Here you will find calculated values of the formation energy, density and volume per atom for 11 crystals of space group R3m. The calculations were done with SevenNet-l3i5+D3(BJ) in SevenNet 0.13.0. Please keep in mind that the mean atomic mass follows from the formula alone and did not come out of the calculations.

\begin{tabular}{lrrrr}
\hline
crystal & mean atomic mass (u) & formation energy (eV/atom) & density (g/cm³) & volume per atom (Å³) \\
\hline
GaBiCS & 80.69 & 0.2258 & 6.19 & 21.645 \\
TeCO & 51.87 & 0.0011 & 3.25 & 26.489 \\
SiC & 20.05 & -0.3158 & 3.24 & 10.267 \\
ZnHgSe2 & 105.98 & -0.3904 & 6.76 & 26.041 \\
InBiPCl & 97.56 & -0.4056 & 5.98 & 27.098 \\
ZnHgS2 & 82.52 & -0.5094 & 6.06 & 22.623 \\
Zn2Cd2TeSe2S & 84.15 & -0.5492 & 5.34 & 26.147 \\
Mg2PCl & 28.76 & -0.9049 & 2.00 & 23.879 \\
MgCdSeS & 61.94 & -0.9630 & 4.03 & 25.535 \\
MgAlGaS4 & 35.61 & -1.0188 & 2.96 & 19.976 \\
Ba3TaNbO8 & 62.60 & -2.9478 & 5.86 & 17.728 \\
\hline
\end{tabular}

As a general tendency, the density is higher where the mean atomic mass is higher. Compare InBiPCl with GaBiCS. Although InBiPCl has the higher mean atomic mass (97.56 u, against 80.69 u for GaBiCS), its density of 5.98 g/cm³ is lower than the 6.19 g/cm³ of GaBiCS. Compared with GaBiCS, the crystal InBiPCl has heavier atoms but still a lower density. The larger volume per atom explains this: 27.098 Å³ for InBiPCl and 21.645 Å³ for GaBiCS. For the 3 crystals in the table that contain magnesium, the density averages 3.00 g/cm³, while the remaining crystals average 5.33 g/cm³.

The calculations say nothing about whether all of these crystals can be made, and a few of them exist only on paper.